Computed formation energy and volume per atom for crystals that contain boron

Listed below are 14 crystals that contain boron together with their formation energy and volume per atom, as calculated with MACE-MPA-0 using MACE.

| crystal | structure | formation energy (eV/atom) | volume per atom (Å³) |
|---|---|---|---|
| GaInB2N4 | Amm2 | -0.23 | 9.41 |
| AlMoB | Cmcm | -0.47 | 11.53 |
| NbV2B3 | P-3m1 | -0.46 | 10.71 |
| Ga3BAs4 | P3m1 | -0.10 | 21.37 |
| GaBSb2 | P3m1 | 0.26 | 23.69 |
| Lu2Co3Ru3B4 | Cmmm | -0.50 | 12.00 |
| Ba3BAsO3 | P6_3/mmc | -2.38 | 23.16 |
| BSbO4 | P3_121 | -1.78 | 12.18 |
| Ba2CaB2O6 | C2/m | -2.99 | 14.50 |
| WMoB4 | P-3m1 | -0.40 | 9.30 |
| MgB2C2 | Pnnm | -0.20 | 9.13 |
| Al2GaBP4 | Pmm2 | -0.34 | 18.38 |
| In3Pt3BC | Amm2 | 0.22 | 22.24 |
| BPO4 | P3_121 | -2.45 | 10.04 |

Of all entries, GaBSb2 shows the largest volume per atom and MgB2C2 the smallest, with values of 23.69 Å³ and 9.13 Å³. The volume per atom and the formation energy show no clear relation in this table.